**Point defects in crystals that contain germanium, with calculated substitution energy, distance to the site's neighbours and change in volume per atom**

This entry recorded the substitution energy, distance to the site's neighbours and change in volume per atom of 14 point defects in crystals that contain germanium. All values were calculated at the MACE-MPA-0 level with MACE 0.3.16.

```
crystal       crystal structure                      defect  substitution energy (eV)  mean distance to neighbours (Å)  change in volume (%)
Si3GeSn2C4                  R3m   N-doped, cell of 30 atoms                     -1.14                             1.84                  -0.4
Sc2Ge3Te3Se3               C2/m   S-doped, cell of 33 atoms                     -0.05                             2.79                  -0.7
CaLi4CdGe2                 R-3m  Sc-doped, cell of 32 atoms                      0.19                             3.02                  -1.8
SiGe5                      C2/m  Al-doped, cell of 24 atoms                      0.26                             2.47                   0.5
GeTe                        R3m  Rh-doped, cell of 32 atoms                      0.32                             2.83                  -2.8
Si3Ge                      R-3m  Ga-doped, cell of 32 atoms                      0.33                             2.39                   0.3
WMoSi3Ge                   P4mm  Re-doped, cell of 24 atoms                      0.46                             2.63                  -0.5
SiGe2C                     P3m1  Sb-doped, cell of 36 atoms                      0.74                             2.18                   1.3
Ti3Co3Si2Ge                 P-6  Ga-doped, cell of 27 atoms                      1.03                             2.55                   0.6
ScNbGe2O8                   I-4  Sb-doped, cell of 24 atoms                      1.03                             1.98                   3.1
Ge2SiN4                   I-42d   S-doped, cell of 28 atoms                      2.06                             2.22                   5.0
Si3Ge3N8                   R-3m   C-doped, cell of 28 atoms                      2.71                             1.91                   1.2
TiSiGeSnO8                 Imm2   N-doped, cell of 36 atoms                      4.40                             1.90                   0.4
GeO2                       Pbcn   P-doped, cell of 24 atoms                      5.85                             2.10                  14.8
```

No crystal in the table exceeded P-doped GeO2 in substitution energy, which came to 5.85 eV, and none fell below N-doped Si3GeSn2C4, at -1.14 eV. The crystals with the higher substitution energy generally also had the larger change in volume per atom. An exception was Rh-doped GeTe: its substitution energy of 0.32 eV was higher than the -1.14 eV of N-doped Si3GeSn2C4, yet its change in volume per atom, -2.8 %, was smaller than that of N-doped Si3GeSn2C4, -0.4 %. The tendency did not hold for N-doped TiSiGeSnO8 and Sb-doped SiGe2C either. Of the two, N-doped TiSiGeSnO8 had the higher substitution energy (4.40 eV, against 0.74 eV for Sb-doped SiGe2C), and yet the change in volume per atom of N-doped TiSiGeSnO8, 0.4 %, was smaller than the 1.3 % of Sb-doped SiGe2C. The 3 crystals that contain oxygen had a mean substitution energy of 3.76 eV, the others a mean of 0.63 eV.